## Calculated distance to the site's neighbours and change in volume per atom of point defects in crystals that contain selenium

The calculations cover 14 point defects in crystals that contain selenium. They were run with PBEsol in VASP 6.6.1. The table collects the resulting distance to the site's neighbours and change in volume per atom.

```
crystal,crystal structure,defect,mean distance to neighbours (Å),change in volume (%)
Zn2SeS,I-42m,25% P,2.31,0.070
Mg3Zn3Se4S2,P-4m2,8.33% Fe,2.37,-0.131
GaCuSe2,I-42d,"Zn-doped, cell of 32 atoms",2.43,-0.331
Zn5HgSe3S3,P3m1,"Mg-doped, cell of 36 atoms",2.53,0.909
Zn3SeS2,P3m1,"Cl-doped, cell of 24 atoms",2.54,2.921
MgScSe2I,I-4m2,"Zr-doped, cell of 25 atoms",2.56,0.298
TlBiSe2,R-3m,"Co-doped, +2% biaxial strain in the (0001) plane, cell of 28 atoms",2.60,-4.915
Mg8Se5S3,R3m,11.1% As,2.61,0.745
ZnCd3TeSe3,P3m1,"Sb-doped, cell of 32 atoms",2.64,-0.225
Zn4BeTe4Se,R3m,"Al-doped, cell of 30 atoms",2.65,1.168
MgZn3Se2S2,P3m1,"In-doped, cell of 32 atoms",2.67,2.523
ZnCd2HgSe3S,Pm,"Sb-doped, cell of 32 atoms",2.69,0.794
Cd2TeSe,Pmn2_1,25% Bi,2.83,0.334
SnPb3Te3Se,P4/mmm,"P-doped, cell of 32 atoms",2.96,-1.183
```

The distance to the site's neighbours and the change in volume per atom show no clear relation in this table. Of all crystals in the table, P-doped SnPb3Te3Se has the largest distance to the site's neighbours, at 2.96 Å. The smallest distance to the site's neighbours belongs to Zn2SeS with 25% P, at 2.31 Å.